The volume per atom, bulk modulus, shear modulus and formation energy of crystals that contain hafnium

Using VASP with PBE+D3(BJ), the volume per atom, bulk modulus, shear modulus and formation energy were calculated for 9 crystals that contain hafnium, and the results are gathered in the table.

\begin{tabular}{lrrrrr}
\hline
crystal & structure & volume per atom (Å³) & bulk modulus (GPa) & shear modulus (GPa) & formation energy (eV/atom) \\
\hline
Hf2BrN2Cl & R3m & 17.5 & 56 & 25.6 & -1.93 \\
ZrHf2Se2S4 & C2/m & 22.5 & 37 & 27.0 & -1.56 \\
Hf2TiSe6 & P-3m1 & 23.0 & 38 & 28.0 & -1.25 \\
ZrHf2Se5S & P3m1 & 23.8 & 38 & 27.2 & -1.39 \\
Zr2HfSe6 & P-31m & 24.3 & 37 & 27.0 & -1.34 \\
Hf2TeSe3 & P-3m1 & 25.2 & 33 & 24.7 & -1.20 \\
ZrHf3P4I4 & P3m1 & 26.1 & 33 & 24.4 & -0.92 \\
Zr3HfP4I4 & P3m1 & 26.3 & 33 & 24.1 & -0.94 \\
HfCl4 & P2/c & 27.3 & 10 & 6.5 & -1.95 \\
\hline
\end{tabular}

There is a general trend for the volume per atom to be smaller where the bulk modulus is higher. Not every crystal follows this pattern. Compare ZrHf2Se5S and ZrHf2Se2S4, whose bulk modulus values are 38 GPa and 37 GPa, respectively. Although the bulk modulus of ZrHf2Se5S is higher, its volume per atom (23.8 Å³) is larger than that of ZrHf2Se2S4 (22.5 Å³).